In the table, calculated values of the surface energy, band gap and ionisation energy are given for 8 films that contain oxygen. The calculations were performed with VASP 6.6.1 at the LDA level.

| crystal | crystal structure | film | surface energy (J/m²) | band gap (eV) | ionisation energy (eV) |
|---|---|---|---|---|---|
| BaSrCuBrO2(11-20) | R3m | 6.1 Å | 0.7 | 1.300 | 3.22 |
| Ag2O(111) | Pn-3m | 5.4 Å | 0.8 | 0.757 | 5.64 |
| Li2ZrMoO6(11-20) | R-3 | 5.1 Å | 0.8 | 3.452 | 7.26 |
| LuTaO4(010) | Pc | 5.0 Å | 1.0 | 3.998 | 7.81 |
| ScInCu2O4(11-20) | P-3m1 | 8.1 Å | 1.2 | 0.558 | 4.64 |
| TiO2(001) | P4_2/mnm | 5.8 Å | 1.4 | 2.674 | 7.11 |
| LiTaO3(11-20) | R3c | 7.6 Å | 1.7 | 3.054 | 7.29 |
| SiO2(110) | rutile | 8.8 Å | 1.8 | 3.530 | 8.00 |

A higher ionisation energy is, in most cases, accompanied by a larger band gap. Not every pair fits. For Ag2O(111) the ionisation energy is 5.64 eV and the band gap is 0.757 eV. For BaSrCuBrO2(11-20) they are 3.22 eV and 1.300 eV. The band gap of Ag2O(111) is smaller, although its ionisation energy is higher. Among the crystals listed, the band gap is largest for LuTaO4(010), at 3.998 eV, and smallest for ScInCu2O4(11-20), at 0.558 eV.